**Calculated maximum gap near the Fermi level and defect formation energy of point defects in crystals that contain germanium**

Consider 17 point defects in crystals that contain germanium. For each of them, maximum gap near the Fermi level and defect formation energy were calculated with PBEsol, using VASP 6.6.1, and the results are collected in the table.

| crystal | crystal structure | defect | max. gap near the Fermi level (eV) | defect formation energy (eV) |
|---|---|---|---|---|
| SiGe2SnO8 | Cmmm | O vacancy (next to 1 Ge, 1 Si and 1 Sn), cell of 23 atoms | 1.737 | 4.482 |
| GeSn3O8 | Pmmm | Sn vacancy (site 3 of 3), cell of 23 atoms | 0.957 | 12.325 |
| Hf3Ge3N8 | R3 | H interstitial, cell of 29 atoms | 1.286 | 0.548 |
| ZnCdGe2O6 | R3 | Cd interstitial, cell of 41 atoms | 1.284 | 4.178 |
| Hf2SiGeO8 | I-4m2 | O interstitial, cell of 49 atoms | 4.055 | 2.030 |
| GeBi2Te4 | – | Te vacancy (next to 3 Bi), sheet, cell of 27 atoms | 0.349 | 1.217 |
| MgGeCS | Pmm2 | S-on-Ge antisite, cell of 32 atoms | 0.472 | 1.668 |
| Si2GeSn3N8 | Pm | Sn-on-Si antisite (site 2 of 2), cell of 28 atoms | 1.075 | 3.329 |
| Ge3N4 | Fd-3m | Li interstitial, cell of 29 atoms | 1.823 | 2.367 |
| SiGe3 | R3m | Si interstitial, cell of 29 atoms | 0.234 | 3.265 |
| SiGe3O8 | C2 | Ge interstitial, cell of 25 atoms | 2.476 | 1.569 |
| Si2GeN4 | P2_1/m | Si vacancy (site 1 of 2), cell of 27 atoms | 2.875 | 11.900 |
| GeSnO4 | Pnc2 | O vacancy (next to 2 Ge and 1 Sn), cell of 23 atoms | 1.311 | 4.132 |
| Ge2Sb4Te5Se3 | – | Sb vacancy (site 2 of 4), sheet, cell of 27 atoms | 0.487 | 0.967 |
| HfGe2SnO8 | Cmm2 | Hf-on-Ge antisite (site 2 of 2), cell of 24 atoms | 2.296 | -5.488 |
| ZrHfGe2O8 | I-4 | Ge vacancy (site 1 of 2), cell of 23 atoms | 3.306 | 11.251 |
| PbGeO3 | C2/m | H interstitial, cell of 31 atoms | 1.114 | -0.073 |

Of all entries, the Sn vacancy in GeSn3O8 shows the highest defect formation energy (12.325 eV), while the Hf-on-Ge antisite in HfGe2SnO8 shows the lowest (-5.488 eV). For this set, knowing maximum gap near the Fermi level tells us little about defect formation energy.